The data set covers 11 films with (10-10) faces that contain carbon. For each crystal it gives density of states near the Fermi level and surface energy, calculated with r2SCAN using the unnamed code.

| crystal | crystal structure | film | DOS within 0.2 eV of the Fermi level (states/eV per atom) | surface energy (J/m²) |
|---|---|---|---|---|
| LiC6(10-10) | P6/mmm | 3.7 Å | 0.16 | 3.780 |
| Ta2AlC(10-10) | P6_3/mmc | 10.6 Å | 0.43 | 3.171 |
| Nb2AlC(10-10) | P6_3/mmc | 10.7 Å | 0.53 | 2.973 |
| Ta2C(10-10) | CdI2 type | 10.7 Å | 0.56 | 3.890 |
| NbC(10-10) | NiAs type | 10.8 Å | 0.45 | 2.632 |
| Ti3CN2(10-10) | P-3m1 | 7.9 Å | 0.39 | 3.203 |
| Mo2C(10-10) | P-31m | 18.0 Å | 0.70 | 3.163 |
| ZrTa2C3(10-10) | P-3m1 | 5.5 Å | 0.44 | 3.791 |
| YTaC2(10-10) | R-3m | 4.7 Å | 0.81 | 3.454 |
| TaVC2(10-10) | R-3m | 3.5 Å | 0.53 | 2.862 |
| Y2CO(10-10) | R-3m | 4.0 Å | 0.38 | 1.858 |

No clear trend links density of states near the Fermi level and surface energy in these data. The surface energy ranges from 1.858 J/m² for Y2CO(10-10) to 3.890 J/m² for Ta2C(10-10).